# Table of band gap and surface energy for films that contain selenium

The table below lists the band gap and surface energy of 16 films that contain selenium, as calculated with PBE in VASP.

<table>
<tr><th>crystal</th><th>crystal structure</th><th>film</th><th>band gap (eV)</th><th>surface energy (J/m²)</th></tr>
<tr><td>Y2SeO2(11-20)</td><td>P-3m1</td><td>5.8 Å</td><td>1.8</td><td>1.02</td></tr>
<tr><td>PtTeSe(11-20)</td><td>P3m1</td><td>5.9 Å</td><td>0.0</td><td>0.67</td></tr>
<tr><td>ZnBe3TeSe2S(010)</td><td>Cm</td><td>15.2 Å</td><td>1.7</td><td>0.56</td></tr>
<tr><td>Mg3Zn3Se5S(010)</td><td>Cm</td><td>6.2 Å</td><td>2.3</td><td>0.39</td></tr>
<tr><td>Zn4CdSe5(100)</td><td>I-4m2</td><td>6.2 Å</td><td>1.6</td><td>0.33</td></tr>
<tr><td>InCuSe2(11-20)</td><td>R3m</td><td>6.2 Å</td><td>0.4</td><td>0.28</td></tr>
<tr><td>AgTe2Se(100)</td><td>I4/mmm</td><td>11.7 Å</td><td>0.0</td><td>0.27</td></tr>
<tr><td>NaBiSeS(11-20)</td><td>R3m</td><td>4.1 Å</td><td>2.1</td><td>0.23</td></tr>
<tr><td>Cd5Te4Se(11-20)</td><td>R3m</td><td>6.9 Å</td><td>1.4</td><td>0.22</td></tr>
<tr><td>CdSe(110)</td><td>zinc blende</td><td>4.4 Å</td><td>1.9</td><td>0.21</td></tr>
<tr><td>PdSeS(100)</td><td>Pca2_1</td><td>5.8 Å</td><td>0.7</td><td>0.21</td></tr>
<tr><td>Cd5Te2Se3(100)</td><td>Imm2</td><td>4.5 Å</td><td>1.9</td><td>0.18</td></tr>
<tr><td>FeCuSeO(11-20)</td><td>P3m1</td><td>3.5 Å</td><td>0.0</td><td>0.18</td></tr>
<tr><td>Hg3TeSe2(010)</td><td>Imm2</td><td>20.4 Å</td><td>0.0</td><td>0.15</td></tr>
<tr><td>SnSe(001)</td><td>rock salt</td><td>6.0 Å</td><td>0.7</td><td>0.08</td></tr>
<tr><td>Bi2Se3(100)</td><td>Pnma</td><td>5.8 Å</td><td>1.0</td><td>0.05</td></tr>
</table>

The band gap does not follow the surface energy in any evident way here. The surface energy ranges from 0.05 J/m² for Bi2Se3(100) to 1.02 J/m² for Y2SeO2(11-20).